The table lists change in volume per atom and gap between filled and empty levels for 10 point defects in crystals that contain cadmium. All values were calculated with PBEsol in VASP.

```
crystal,crystal structure,defect,change in volume (%),gap between filled and empty levels (eV)
CdHgTeS,Cm,"12.5% Ga, +1.5% biaxial strain in the (11-20) plane",-0.1,0.00
Zn2CdHgS4,P3m1,"6.25% As, +2.4% biaxial strain in the (0001) plane",0.6,0.00
Ga4CdBi4S,Cm,"Hg-doped, cell of 30 atoms",0.8,0.00
Cd3Hg3Se5S,P3m1,"Br-doped, cell of 36 atoms",1.5,0.00
Cd3HgTe4,P3m1,16.7% Bi,1.5,0.00
CdSe,zinc blende,12.5% Mn,-2.0,0.25
CdHgS2,R3m,"Zn-doped, cell of 28 atoms",-2.0,0.26
CdTe,wurtzite,"5.56% Mn, +1.6% biaxial strain in the (0001) plane",-0.5,0.58
MgCd2Te3,Imm2,"Zn-doped, cell of 30 atoms",-1.2,1.10
ZrCdO3,R3c,"Hf-doped, cell of 30 atoms",-0.4,2.54
```

A mean gap between filled and empty levels of 0.05 eV holds for the 5 crystals that contain sulfur. The remaining crystals average 0.89 eV. There is a tendency here. Crystals with a larger change in volume per atom mostly show a smaller gap between filled and empty levels. One exception is Hf-doped ZrCdO3 compared with CdSe with 12.5% Mn. The change in volume per atom of Hf-doped ZrCdO3 is larger (-0.4 % against -2.0 %). Its gap between filled and empty levels, 2.54 eV, is still larger than the 0.25 eV of CdSe with 12.5% Mn.